## Computed effective electron mass, band gap and effective hole mass for single layers

We calculated the effective electron mass, band gap and effective hole mass of 11 single layers with LDA, using SIESTA 5.4.2, and collected the results in the table below. The structures come from an earlier relaxation with rev-vdW-DF2.

| crystal | electron mass (mₑ) | band gap (eV) | hole mass (mₑ) |
|---|---|---|---|
| ZnSnTe2 | 0.325 | 1.1 | 0.18 |
| Ge2Sn2Se3S | 0.200 | 0.8 | 0.26 |
| GeSiO3 | 1.371 | 4.3 | 1.49 |
| WMoTe4 | 0.440 | 1.1 | 0.55 |
| PbC2O4 | 1.962 | 2.9 | 2.20 |
| WMoO6 | 0.474 | 1.0 | 1.20 |
| GeSnSe2 | 0.232 | 1.0 | 0.20 |
| BN | 0.890 | 4.5 | 0.63 |
| MoSe2 | 0.567 | 1.5 | 0.69 |
| MoTe2 | 0.562 | 1.1 | 0.70 |
| ScGe2SbSe5 | 0.396 | 0.8 | 0.31 |

On the whole, the effective hole mass and the effective electron mass rise together, though not in every case. WMoO6 and BN are an exception. WMoO6 has a larger effective hole mass than BN (1.20 mₑ and 0.63 mₑ), but a smaller effective electron mass (0.474 mₑ and 0.890 mₑ). The effective electron mass is largest for PbC2O4 (1.962 mₑ) and smallest for Ge2Sn2Se3S (0.200 mₑ).